Below you will find 13 crystals of space group I4/mcm, together with their band gaps. These numbers were calculated using VASP 6.6.1 and r2SCAN. A separate method, PBEsol, was used to relax the crystal structures before these calculations were run. Only the mean atomic mass column was not calculated in this way: it is taken from the formula.

```
crystal  mean atomic mass (u)  band gap (eV)
Ca5Si3                     36          0.000
KHF2                       20          7.964
BaPbO3                     79          0.232
FeGe2                      67          0.000
SrSnO3                     51          2.547
BaSnO3                     61          1.538
LiHF2                      11          8.977
Mo5Si3                     71          0.000
VSb2                       98          0.000
NaHF2                      15          7.858
PbTiO3                     61          1.861
Cd2Pd                     110          0.000
LuAlO3                     50          4.573
```

There is a tendency here: the higher the mean atomic mass, the smaller the band gap. It does not hold for every pair. Compare BaSnO3 with Ca5Si3. Although BaSnO3 has the higher mean atomic mass of the two (61 u and 36 u), its band gap of 1.538 eV is larger than the 0.000 eV of Ca5Si3.